### Table of lattice parameter a and elastic constant C11 for crystals with the antifluorite structure

The table lists 11 crystals with the antifluorite structure together with their lattice parameter a and elastic constant C11. All values were calculated with MACE-MPA-0 in MACE 0.3.16.

```
crystal,a (Å),C11 (GPa)
Li2Te,6.5154,47.1
Mg2Pb,6.9141,47.6
Mg2Sn,6.7744,67.9
Ga2Au,6.2052,78.6
Mg2Si,6.3430,98.8
Mg2Ge,6.3868,99.4
Ga2Pt,6.0080,104.2
V2Ni,5.5957,125.9
Ti2Pt,6.1105,146.2
Ti2Co,5.7530,212.7
Ir2Sb,6.0370,238.6
```

Compare any two crystals in the table. In most cases, the one with the larger lattice parameter a has the lower elastic constant C11. An exception to the trend: Ir2Sb has a larger lattice parameter a than V2Ni (6.0370 Å against 5.5957 Å), but a higher elastic constant C11 (238.6 GPa against 125.9 GPa). The lattice parameter a hardly separates Ga2Pt from Ir2Sb: 6.0080 Å against 6.0370 Å. The elastic constant C11 separates them clearly: 104.2 GPa against 238.6 GPa.